Let us work through a set of 7 crystals that contain strontium. Their band gaps were calculated with GPAW at the HSE06@PBE level and are listed below. The atomic positions and cell shapes were taken from a relaxation with PBE. The mean atomic mass needs no calculation of the electronic structure. The formula is enough to give it.

| crystal | structure | band gap (eV) | mean atomic mass (u) |
|---|---|---|---|
| KSrCO3F | P-6m2 | 5.8 | 29.39 |
| Cs2Sr2I3Cl3 | P-4m2 | 4.9 | 92.81 |
| NaSrLaWO6 | F-43m | 4.2 | 52.94 |
| SrMoGeO6 | P312 | 3.7 | 39.13 |
| BaSrSO | R3m | 3.4 | 68.25 |
| Sr2NCl | R-3m | 2.9 | 56.17 |
| SrZnSn2O6 | P4/mmm | 1.7 | 48.64 |

If we sort by band gap, KSrCO3F comes out on top with 5.8 eV and SrZnSn2O6 ends up last with 1.7 eV. In this set of crystals, knowing the band gap tells us little about the mean atomic mass.